## Films that contain indium: minimum direct gap, electron affinity and ionisation energy

Here we compare 10 films that contain indium by their minimum direct gap, electron affinity and ionisation energy. All values come from calculations with optB88-vdW in SIESTA 5.4.2. The crystal structures come from an earlier relaxation with PBEsol.

| crystal | crystal structure | film | minimum direct gap (eV) | electron affinity (eV) | ionisation energy (eV) |
|---|---|---|---|---|---|
| VInC2(10-10) | P6_3mc | 5.9 Å | 0.537 | 4.679 | 4.93 |
| Ga2InAs3(11-20) | P3m1 | 6.2 Å | 0.738 | 4.664 | 5.05 |
| GaIn4P5(100) | Imm2 | 6.1 Å | 0.786 | 4.656 | 5.26 |
| InN(110) | zinc blende | 5.3 Å | 0.813 | 4.649 | 5.26 |
| GaIn2As3(100) | I-4m2 | 6.3 Å | 0.792 | 4.630 | 4.97 |
| AlIn2Sb2N(11-20) | P3m1 | 8.3 Å | 0.344 | 4.508 | 4.75 |
| Ga2InP3(010) | Imm2 | 17.7 Å | 1.504 | 4.393 | 5.27 |
| AlGa3In2N6(10-10) | P31m | 9.9 Å | 1.288 | 4.259 | 5.55 |
| GaInSbAs(11-20) | P3m1 | 8.6 Å | 1.079 | 3.880 | 4.96 |
| InBiS3(010) | P2_1/m | 3.9 Å | 2.177 | 3.856 | 5.95 |

Crystals with a larger minimum direct gap mostly have a higher ionisation energy as well. The tendency does not hold for GaInSbAs(11-20) and GaIn4P5(100). Although GaInSbAs(11-20) has a larger minimum direct gap (1.079 eV against 0.786 eV), its ionisation energy is lower than that of GaIn4P5(100) (4.96 eV against 5.26 eV). The ionisation energy ranges from 4.75 eV for AlIn2Sb2N(11-20) to 5.95 eV for InBiS3(010).